**Crystals of space group I4/mmm: density of states near the Fermi level and mean nearest-neighbour distance**

This table collects 6 crystals of space group I4/mmm together with their density of states near the Fermi level and mean nearest-neighbour distance. The values come from calculations with vdW-DF-C09, run in SIESTA.

| crystal | DOS within 0.2 eV of the Fermi level (states/eV per atom) | mean nearest-neighbour distance (Å) |
|---|---|---|
| PdAs2 | 0.43 | 2.7171 |
| Ba2Fe2S2OF2 | 0.47 | 2.4101 |
| Ca2Fe2S2OF2 | 0.53 | 2.2466 |
| Sr2Fe2S2OF2 | 0.55 | 2.3260 |
| Ti2Cd | 0.64 | 2.8056 |
| SrCo2P2 | 0.74 | 2.3922 |

In this table, the mean nearest-neighbour distance and the density of states near the Fermi level are not related in any clear way. Ba2Fe2S2OF2 and SrCo2P2 have nearly the same mean nearest-neighbour distance (2.4101 Å and 2.3922 Å), but clearly different values of the density of states near the Fermi level: 0.47 states/eV per atom and 0.74 states/eV per atom.